# Table of maximum atomic spin moment and maximum gap near the Fermi level for point defects in crystals that contain oxygen

The table below lists the maximum atomic spin moment and maximum gap near the Fermi level of 9 point defects in crystals that contain oxygen, calculated with PBE in SIESTA 5.4.2. These calculations start from structures that had already been relaxed with r2SCAN.

| crystal | crystal structure | defect | max. spin moment of an atom (μB) | max. gap near the Fermi level (eV) |
|---|---|---|---|---|
| MgO | wurtzite | 4.17% N | 0.68 | 2.022 |
| TiO2 | P4_2/mnm | P-doped, cell of 24 atoms | 0.59 | 0.672 |
| Al4Bi2O9 | Pbam | Bi vacancy, cell of 29 atoms | 0.55 | 3.091 |
| Y2Sc4O9 | R3 | Sc vacancy (5-fold site), cell of 59 atoms | 0.47 | 2.727 |
| MgZnO2 | P-6m2 | 12.5% N | 0.46 | 0.749 |
| YScSi2O7 | C2 | Li interstitial, cell of 34 atoms | 0.45 | 4.854 |
| Sr3As2O8 | R-3m | Sn-doped, cell of 26 atoms | 0.30 | 3.246 |
| Na6BrClO2 | Fm-3m | Se-doped, cell of 40 atoms | 0.22 | 2.231 |
| K2O | antifluorite | K vacancy, cell of 47 atoms | 0.09 | 2.007 |

The maximum gap near the Fermi level does not appear to follow the maximum atomic spin moment in any consistent way here. Of the crystals listed, MgO with 4.17% N has the largest maximum atomic spin moment (0.68 μB) and the K vacancy in K2O the smallest (0.09 μB).